### Computed mean nearest-neighbour distance and minimum direct gap for sheets that contain lead

The following table summarizes the mean nearest-neighbour distance and minimum direct gap calculated for 12 sheets that contain lead, where every calculation used PBE+D3(BJ) in GPAW.

| crystal | form | mean nearest-neighbour distance (Å) | minimum direct gap (eV) |
|---|---|---|---|
| SnPbI6 | 2 layers | 2.944 | 0.80 |
| CdPbTe2 | single layer | 2.884 | 0.98 |
| HgPbTeSe | single layer | 2.807 | 0.43 |
| ZnPbTe2 | 2 layers | 2.759 | 1.22 |
| SnPbBr6 | 2 layers | 2.695 | 1.73 |
| TiPbBr6 | 4 layers | 2.585 | 1.22 |
| GePbAs2 | single layer | 2.572 | 0.69 |
| SiPbAs2 | single layer | 2.460 | 0.30 |
| ZrPbS2F2 | single layer | 2.423 | 2.05 |
| TiPbCl6 | 2 layers | 2.420 | 1.96 |
| SnPb3O4 | single layer | 2.200 | 2.40 |
| SiPbCS | 2 layers | 2.034 | 0.38 |

The largest mean nearest-neighbour distance in the table is found for SnPbI6, at 2.944 Å, and the smallest for SiPbCS, at 2.034 Å. No systematic connection between the mean nearest-neighbour distance and the minimum direct gap is apparent in these data.